Calculations with PW91, carried out in VASP 6.6.1, yielded the work function, maximum atomic spin moment and density of states near the Fermi level of the 10 films that contain nickel shown in the table. Relaxation of the crystal structures had been carried out with PBEsol before these calculations.

```
crystal        crystal structure                    film  work function (eV)  max. spin moment of an atom (μB)  DOS within 0.2 eV of the Fermi level (states/eV per atom)
CaCoNiP2(100)              I-4m2                   7.7 Å               3.946                             0.000                                                      0.586
InNi3Pd(100)                   –  7 Å, In at the surface               4.415                             0.514                                                      1.399
Ni3AuPd(100)                   –  7 Å, Au at the surface               5.052                             0.701                                                      1.655
Ni3PdPt(100)                   –  7 Å, Pt at the surface               5.332                             0.799                                                      1.747
Ni3Pd2(100)                    –  7 Å, Pd at the surface               4.963                             0.813                                                      1.672
NiPd(10-10)                 R-3m                   6.1 Å               4.977                             0.852                                                      1.626
CoNi2Pt2(010)               Imm2                   7.2 Å               5.207                             1.930                                                      1.424
FeNiB(010)                  Ima2                  10.0 Å               4.027                             2.511                                                      0.831
FeNi3(111)            Cu3Au type                   8.1 Å               5.107                             2.863                                                      0.865
Mn2NiSi(100)               I-4m2                   5.4 Å               4.515                             3.528                                                      1.123
```

With 1.747 states/eV per atom, the density of states near the Fermi level of Ni3PdPt(100) is the highest in the table. That of CaCoNiP2(100), 0.586 states/eV per atom, is the lowest. In most cases, the density of states near the Fermi level is higher where the work function is larger. An exception is formed by CoNi2Pt2(010) and Ni3Pd2(100): CoNi2Pt2(010) has the larger work function (5.207 eV against 4.963 eV), yet its density of states near the Fermi level is lower (1.424 states/eV per atom against 1.672 states/eV per atom). The 5 crystals that contain palladium have a mean density of states near the Fermi level of 1.620 states/eV per atom, against 0.966 states/eV per atom for the remaining ones.